Calculated maximum gap near the Fermi level and distance to the site's neighbours for point defects in crystals that contain phosphorus

The table lists the maximum gap near the Fermi level and distance to the site's neighbours of 11 point defects in crystals that contain phosphorus. All values were calculated with PBEsol in VASP.

| crystal | crystal structure | defect | max. gap near the Fermi level (eV) | mean distance to neighbours (Å) |
|---|---|---|---|---|
| Al3P2N | C222 | C-doped, cell of 24 atoms | 0.23 | 1.973 |
| Ga2InP3 | P3m1 | Ge-doped, cell of 24 atoms | 0.34 | 2.413 |
| Ga3As2P | Imm2 | Sn-doped, cell of 30 atoms | 0.42 | 2.566 |
| GaIn2P3 | P3m1 | Cd-doped, cell of 36 atoms | 0.46 | 2.557 |
| Al2AsP | Cm | 11.1% Te, −3.6% biaxial strain in the (11-20) plane | 0.56 | 2.628 |
| AlGa7As5P3 | Pm | 7.14% Si | 0.73 | 2.400 |
| Al3In2AsP4 | Imm2 | 12.5% Si | 0.76 | 2.506 |
| Ga2AsP | P-4m2 | C-doped, cell of 32 atoms | 0.97 | 2.019 |
| AlP | wurtzite | 12.5% Sn | 1.06 | 2.554 |
| GaP | wurtzite | S-doped, cell of 36 atoms | 1.14 | 2.434 |
| NaPN2 | I-42d | Sb-doped, cell of 32 atoms | 3.40 | 1.961 |

In this table, no clear relation is seen between maximum gap near the Fermi level and distance to the site's neighbours. The maximum gap near the Fermi level ranges from 0.23 eV for C-doped Al3P2N to 3.40 eV for Sb-doped NaPN2.